**Sheets that contain chromium: calculated mean nearest-neighbour distance, maximum atomic spin moment and ionisation energy**

Calculated values of the mean nearest-neighbour distance, maximum atomic spin moment and ionisation energy are reported for 6 sheets that contain chromium. The unnamed code was used throughout, with rVV10 as the method.

| crystal | form | mean nearest-neighbour distance (Å) | max. spin moment of an atom (μB) | ionisation energy (eV) |
|---|---|---|---|---|
| CrCl3 | 2 layers | 2.37 | 2.638 | 6.817 |
| CrSBr | 2 layers | 2.45 | 2.694 | 5.918 |
| CrClO | single layer | 2.11 | 2.400 | 5.904 |
| Cr2SiGeSe6 | 2 layers | 2.41 | 2.842 | 5.667 |
| CrSiTe3 | 2 layers | 2.56 | 3.003 | 5.161 |
| Cr2SiGeTe6 | single layer | 2.59 | 2.990 | 5.097 |

Crystals with a larger mean nearest-neighbour distance tend to have a larger maximum atomic spin moment as well. An exception is found for CrSBr and Cr2SiGeSe6. The mean nearest-neighbour distance of CrSBr is larger (2.45 Å against 2.41 Å), yet its maximum atomic spin moment is smaller (2.694 μB against 2.842 μB). Of all entries, Cr2SiGeTe6 shows the largest mean nearest-neighbour distance (2.59 Å) and CrClO the smallest (2.11 Å).